Using MACE-MPA-0 within MACE, we calculated the minimum optical phonon frequency, Young's modulus and elastic constant C44 of 10 crystals of space group I-4 that contain arsenic. The results are collected in the table. The mean atomic mass requires no calculation and is obtained from the chemical formula.

| crystal | min. optical phonon at Γ (cm⁻¹) | Young's modulus (GPa) | mean atomic mass (u) | C44 (GPa) |
|---|---|---|---|---|
| B2AsPO8 | 78.54 | 107 | 21 | 52.88 |
| Al5As4P | 117.34 | 99 | 47 | 50.82 |
| BAsO4 | 183.53 | 95 | 25 | 48.57 |
| AlGa4As5 | 86.19 | 87 | 68 | 46.86 |
| Be2GeSnAs4 | 85.93 | 91 | 64 | 44.76 |
| Al4Sb2AsP | 82.51 | 83 | 57 | 43.51 |
| Ga5Sb4As | 68.29 | 67 | 91 | 36.69 |
| MgHgGe2As4 | 24.17 | 47 | 84 | 22.91 |
| MgHgSn2As4 | 19.60 | 36 | 95 | 16.59 |
| MgHgPb2As4 | 24.34 | 26 | 117 | 11.59 |

A higher Young's modulus is, for the most part, accompanied by a higher elastic constant C44. This tendency is not without exceptions. Although Be2GeSnAs4 has the higher Young's modulus (91 GPa against 87 GPa for AlGa4As5), its elastic constant C44 of 44.76 GPa is lower than that of AlGa4As5, 46.86 GPa. The elastic constant C44 ranges from 11.59 GPa for MgHgPb2As4 to 52.88 GPa for B2AsPO8. For MgHgGe2As4 22.91 GPa, MgHgSn2As4 16.59 GPa, MgHgPb2As4 11.59 GPa, the elastic constant C44 decreases consistently as the varied element moves down its group.